We calculated the maximum atomic spin moment, degree of spin polarisation near the Fermi level and density of states near the Fermi level for 9 crystals that contain sulfur, using PBE in SIESTA 5.4.2, and collected the results in the table that follows. All crystal structures had been relaxed with PBE+D3(BJ) before these calculations were run. The mean atomic mass column is different from the others, since it comes straight from the formula rather than from any calculation.

```
crystal            mean atomic mass (u)  max. spin moment of an atom (μB)  degree of spin polarisation (%)  DOS within 0.2 eV of the Fermi level (states/eV per atom)
ReMoSe2S2 (P-6m2)                  84.0                              0.20                             3.11                                                        0.5
HfVSe3S (Pm)                       83.1                              1.24                            74.92                                                        0.5
VSnSe3S (Pm)                       73.1                              1.01                            55.55                                                        0.5
TiVSe3S (Pm)                       61.3                              0.99                            48.75                                                        0.5
NbVSe2S2 (P3m1)                    61.0                              0.91                            16.57                                                        0.6
ZrVSe2S2 (P-3m1)                   60.7                              1.31                            64.59                                                        0.4
VWS4 (P-6m2)                       60.5                              0.80                            41.24                                                        0.3
HfVS4 (C2/m)                       59.6                              1.04                            88.47                                                        0.5
HfVS4 (P2/m)                       59.6                              1.15                            88.85                                                        0.5
```

The degree of spin polarisation near the Fermi level and the maximum atomic spin moment go the same way on the whole, in that the higher the one, the larger the other, as a rule rather than without fail. The tendency does not hold for every pair. HfVS4 (C2/m) has the higher degree of spin polarisation near the Fermi level (88.47 % against 64.59 % for ZrVSe2S2), yet its maximum atomic spin moment of 1.04 μB is smaller than that of ZrVSe2S2, at 1.31 μB.